Below are 11 point defects in crystals that contain indium. The outward shift of the neighbours, maximum gap near the Fermi level and defect formation energy in the table come from PBEsol calculations run in VASP.

```
crystal     crystal structure                                                     defect  mean outward shift of neighbours (Å)  max. gap near the Fermi level (eV)  defect formation energy (eV)
GaIn5P6                 P-4m2                  P vacancy (site 1 of 3), cell of 23 atoms                                 -0.19                                0.32                         2.619
InAlSb2                Pmn2_1                        In-on-Al antisite, cell of 32 atoms                                  0.12                                0.42                         0.083
In4SbP3                 P-43m                               Sb vacancy, cell of 31 atoms                                 -0.39                                0.50                         2.129
GaInP2                   P3m1                        Ga-on-In antisite, cell of 36 atoms                                 -0.14                                0.65                        -0.495
YSc2InN4                I-4m2           Y-on-Sc antisite (site 1 of 2), cell of 32 atoms                                  0.07                                0.67                         0.445
AlGaInAs3                Imm2       As vacancy (next to 2 Al and 2 Ga), cell of 29 atoms                                 -0.20                                0.69                         3.585
AlInP2                    R3m        P vacancy (next to 3 Al and 1 In), cell of 27 atoms                                 -0.13                                0.85                         3.713
Al2GaInN4               P-42m                               In vacancy, cell of 31 atoms                                  0.04                                1.19                         5.965
Mg2Ga3InO8               R-3m  O vacancy (next to 2 Ga, 1 In and 1 Mg), cell of 27 atoms                                 -0.03                                1.41                         4.817
AlGa2InP4               I-42m                        Ga-on-In antisite, cell of 32 atoms                                 -0.13                                1.44                        -0.371
AlInO3                    R32                        Al-on-In antisite, cell of 40 atoms                                 -0.17                                2.45                        -3.443
```

The In vacancy in Al2GaInN4 has the highest defect formation energy in the table at 5.965 eV, and the Al-on-In antisite in AlInO3 the lowest defect formation energy at -3.443 eV. The defect formation energy does not follow the outward shift of the neighbours in any clear way across these crystals. Defects are taken as neutral, and atoms removed or added are exchanged with the pure elements.